For 9 crystals of three elements, the table gives the formation energy and mean nearest-neighbour distance as obtained from PBE calculations carried out with SIESTA 5.4.2. The mean atomic mass in the table is not a result of the calculations but follows directly from the chemical formula.

| crystal | structure | formation energy (eV/atom) | mean atomic mass (u) | mean nearest-neighbour distance (Å) |
|---|---|---|---|---|
| Ti3TaO8 | Cmmm | −3.114 | 37.71 | 1.9846 |
| LaAsO4 | Cmc2_1 | −2.108 | 46.30 | 1.9344 |
| RuWO4 | P-42_1m | −1.635 | 58.15 | 1.9532 |
| HfMo3N4 | P-3m1 | −0.835 | 65.30 | 2.2001 |
| Zn3HgS4 | P3m1 | −0.773 | 65.62 | 2.3717 |
| LiSbSe2 | I4_1/amd | −0.672 | 71.66 | 2.8780 |
| AlGa2P3 | Cmc2_1 | −0.484 | 43.23 | 2.3926 |
| ZrSiC2 | R3m | −0.013 | 35.83 | 1.9906 |
| Ag2BiSb | P-6m2 | 0.132 | 136.62 | 2.8843 |

The mean nearest-neighbour distance ranges from 1.9344 Å for LaAsO4 to 2.8843 Å for Ag2BiSb. Crystals with a larger mean nearest-neighbour distance tend to have a higher formation energy as well, although the trend is not without exceptions. Zn3HgS4 and ZrSiC2 go against this trend. Zn3HgS4 has the larger mean nearest-neighbour distance of the two (2.3717 Å against 1.9906 Å), yet its formation energy, −0.773 eV/atom, is lower than that of ZrSiC2, −0.013 eV/atom. In mean nearest-neighbour distance, Ti3TaO8 and RuWO4 hardly differ (1.9846 Å against 1.9532 Å). In formation energy, however, they are well apart, at −3.114 eV/atom and −1.635 eV/atom.